### The effective hole mass and bulk modulus of crystals that contain lead

For this report I calculated the effective hole mass and bulk modulus of 12 crystals that contain lead, using PBE in GPAW, and the results are gathered in the table below. Unlike the other columns, the mean atomic mass comes straight from the formula rather than from the calculations.

```
crystal                    hole mass (mₑ)  bulk modulus (GPa)  mean atomic mass (u)
Mg2PbO4 (spinel)                     1.57               126.4                  45.7
Sr2HfPbO6 (Fm-3m)                    1.29               137.6                  65.7
K2Pb2SbP (P3m1)                      0.24                19.5                 107.6
Ge2PbTe3 (P-3m1)                     0.08                44.7                 122.5
Ba3PbTe4 (Pm-3m)                     0.42                29.8                 141.2
Ca2PbF6 (P-3m1)                      4.71                72.1                  44.6
CsPbF3 (cubic perovskite)            0.36                39.0                  79.4
ZrTiPb2O6 (Amm2)                     0.56                62.5                  64.9
PbSbAsO6 (P312)                      0.67               101.6                  55.5
CaPbB4C4 (I422)                      0.43               128.4                  33.9
MoGePbO6 (P312)                      0.64                95.4                  52.4
CaPb3Se4 (Pm-3m)                     0.12                47.5                 122.2
```

On the whole, crystals with a higher bulk modulus have a lower mean atomic mass, although the pattern is not perfect. Sr2HfPbO6 goes against this. Its bulk modulus is higher than that of Ca2PbF6 (137.6 GPa against 72.1 GPa), yet its mean atomic mass is higher (65.7 u against 44.6 u). Of the crystals in the table, Sr2HfPbO6 has the highest bulk modulus (137.6 GPa) and K2Pb2SbP has the lowest bulk modulus (19.5 GPa).